### Calculated bulk modulus, shear modulus and maximum zone-centre phonon frequency without LO shift for crystals of space group Fmm2

Calculated values of bulk modulus, shear modulus and maximum zone-centre phonon frequency without LO shift are given for 12 crystals of space group Fmm2. The calculations used MACE-MPA-0 in MACE.

<table>
<tr><th>crystal</th><th>bulk modulus (GPa)</th><th>shear modulus (GPa)</th><th>max. phonon at Γ, no LO shift (cm⁻¹)</th></tr>
<tr><td>Ta3MoSi2</td><td>258.1</td><td>109</td><td>330.6</td></tr>
<tr><td>TaNbWSi6</td><td>233.5</td><td>151</td><td>385.3</td></tr>
<tr><td>NbVWSi6</td><td>224.9</td><td>144</td><td>401.0</td></tr>
<tr><td>Fe3NiB2</td><td>223.8</td><td>128</td><td>495.7</td></tr>
<tr><td>Mo3Si4Ge2</td><td>212.7</td><td>158</td><td>366.3</td></tr>
<tr><td>W3SiGe5</td><td>181.7</td><td>135</td><td>299.3</td></tr>
<tr><td>TiTaAl9W</td><td>154.2</td><td>101</td><td>376.9</td></tr>
<tr><td>Al3InNi2</td><td>96.5</td><td>47</td><td>298.3</td></tr>
<tr><td>CdRh2Pb3</td><td>77.0</td><td>27</td><td>136.8</td></tr>
<tr><td>Zn2Al3In</td><td>57.9</td><td>11</td><td>249.4</td></tr>
<tr><td>SiSnS4</td><td>15.9</td><td>9</td><td>473.9</td></tr>
<tr><td>SiSnSe4</td><td>14.7</td><td>9</td><td>382.4</td></tr>
</table>

The shear modulus and the bulk modulus broadly move together: crystals with a higher shear modulus generally have a higher bulk modulus. Compare Mo3Si4Ge2 with Ta3MoSi2: the shear modulus is 158 GPa against 109 GPa, so higher for Mo3Si4Ge2, while the bulk modulus of Mo3Si4Ge2 is lower, 212.7 GPa against 258.1 GPa. Averaged over the 4 crystals that contain tungsten, the shear modulus is 133 GPa. The remaining crystals average 62 GPa.